The table lists the minimum optical phonon frequency and maximum zone-centre phonon frequency without LO shift of 18 crystals that contain cadmium, calculated with PET-OMAD-S+D3(BJ) in UPET.

```json
[
  {"crystal": "LiInCd2Se4", "structure": "I-42m", "min. optical phonon at Γ (cm⁻¹)": 45.7, "max. phonon at Γ, no LO shift (cm⁻¹)": 372.49},
  {"crystal": "Zn4CdS5", "structure": "R3m", "min. optical phonon at Γ (cm⁻¹)": 37.1, "max. phonon at Γ, no LO shift (cm⁻¹)": 361.88},
  {"crystal": "BaCdCl2F2", "structure": "R-3m", "min. optical phonon at Γ (cm⁻¹)": -138.8, "max. phonon at Γ, no LO shift (cm⁻¹)": 334.14},
  {"crystal": "Cd2BrCl3", "structure": "P-6m2", "min. optical phonon at Γ (cm⁻¹)": -27.5, "max. phonon at Γ, no LO shift (cm⁻¹)": 311.08},
  {"crystal": "ZnCdHgS3", "structure": "Imm2", "min. optical phonon at Γ (cm⁻¹)": 28.4, "max. phonon at Γ, no LO shift (cm⁻¹)": 308.37},
  {"crystal": "Mg2Cd2Te3Se", "structure": "Fmm2", "min. optical phonon at Γ (cm⁻¹)": 33.1, "max. phonon at Γ, no LO shift (cm⁻¹)": 284.23},
  {"crystal": "MgZn2CdTe4", "structure": "Pm", "min. optical phonon at Γ (cm⁻¹)": 28.0, "max. phonon at Γ, no LO shift (cm⁻¹)": 282.24},
  {"crystal": "MgCd5Te6", "structure": "P3m1", "min. optical phonon at Γ (cm⁻¹)": 16.4, "max. phonon at Γ, no LO shift (cm⁻¹)": 270.37},
  {"crystal": "Cd4TeSe2S", "structure": "Pmm2", "min. optical phonon at Γ (cm⁻¹)": 26.6, "max. phonon at Γ, no LO shift (cm⁻¹)": 264.54},
  {"crystal": "Cd2Hg2Te3S", "structure": "Pm", "min. optical phonon at Γ (cm⁻¹)": 14.2, "max. phonon at Γ, no LO shift (cm⁻¹)": 263.76},
  {"crystal": "NaInCd2Se4", "structure": "I-42m", "min. optical phonon at Γ (cm⁻¹)": 34.2, "max. phonon at Γ, no LO shift (cm⁻¹)": 224.49},
  {"crystal": "Zn2Cd2Te3Se", "structure": "C2", "min. optical phonon at Γ (cm⁻¹)": 37.5, "max. phonon at Γ, no LO shift (cm⁻¹)": 218.41},
  {"crystal": "InCd2AgSe4", "structure": "I-42m", "min. optical phonon at Γ (cm⁻¹)": 30.1, "max. phonon at Γ, no LO shift (cm⁻¹)": 212.80},
  {"crystal": "InCd2AuSe4", "structure": "I-42m", "min. optical phonon at Γ (cm⁻¹)": -26.3, "max. phonon at Γ, no LO shift (cm⁻¹)": 209.70},
  {"crystal": "Zn2CdHg2Te5", "structure": "Imm2", "min. optical phonon at Γ (cm⁻¹)": 10.5, "max. phonon at Γ, no LO shift (cm⁻¹)": 191.48},
  {"crystal": "HgCdSe2", "structure": "P3m1", "min. optical phonon at Γ (cm⁻¹)": 18.4, "max. phonon at Γ, no LO shift (cm⁻¹)": 191.47},
  {"crystal": "ZnCd3HgTe5", "structure": "Cm", "min. optical phonon at Γ (cm⁻¹)": 20.3, "max. phonon at Γ, no LO shift (cm⁻¹)": 189.45},
  {"crystal": "Cd2TeSe", "structure": "R3m", "min. optical phonon at Γ (cm⁻¹)": 23.9, "max. phonon at Γ, no LO shift (cm⁻¹)": 184.55}
]
```

The table shows no clear relation between maximum zone-centre phonon frequency without LO shift and minimum optical phonon frequency. Of the crystals in the table, LiInCd2Se4 has the highest minimum optical phonon frequency, 45.7 cm⁻¹, and BaCdCl2F2 the lowest minimum optical phonon frequency, -138.8 cm⁻¹. A negative frequency in the table should be read as an imaginary one. It signals that this form of the structure is not stable.